The table holds calculated elastic constant C12, elastic constant C13 and elastic constant C11 of 13 crystals that contain nitrogen. Method: PET-OMat-S. Program: UPET.

\begin{tabular}{lrrr}
\hline
crystal & C12 (GPa) & C13 (GPa) & C11 (GPa) \\
\hline
Mn3CoN (R3m) & 153.25 & 144.2 & 240 \\
Al5GaN6 (R3) & 122.32 & 88.4 & 368 \\
VCrMo4N6 (P3m1) & 153.88 & 222.6 & 494 \\
TaNbGa2N4 (P-6m2) & 159.04 & 111.7 & 518 \\
Hf4CN3 (I4/mmm) & 115.16 & 115.1 & 530 \\
Cu2PbPN (P4/mmm) & 107.93 & 43.3 & 213 \\
ZnSiN2 (R-3m) & 139.96 & 97.9 & 484 \\
AlGaIn2N4 (P3m1) & 91.72 & 82.5 & 240 \\
Ti4CN3 (I4/mmm) & 129.99 & 133.7 & 535 \\
SnC5N8 (I-4) & 120.14 & 76.4 & 132 \\
Zr3HfC3N (R3m) & 115.08 & 120.6 & 439 \\
In8Sb3As4N (P3m1) & 42.48 & 27.1 & 57 \\
TaNbVN3 (P-6) & 215.51 & 150.9 & 447 \\
\hline
\end{tabular}

Sorted by elastic constant C13, the crystals show a mostly rising elastic constant C12. A crystal with a higher elastic constant C13 usually has a higher elastic constant C12. Compare Ti4CN3 and TaNbGa2N4. For Ti4CN3, the elastic constant C13 is 133.7 GPa, for TaNbGa2N4 it is 111.7 GPa. So the elastic constant C13 of Ti4CN3 is higher. But the elastic constant C12 of Ti4CN3, 129.99 GPa, is lower than that of TaNbGa2N4, 159.04 GPa. A further exception follows. Zr3HfC3N has a higher elastic constant C13 than Al5GaN6 (120.6 GPa against 88.4 GPa). Its elastic constant C12 is lower (115.08 GPa against 122.32 GPa). The elastic constant C12 is highest for TaNbVN3 (215.51 GPa) and lowest for In8Sb3As4N (42.48 GPa).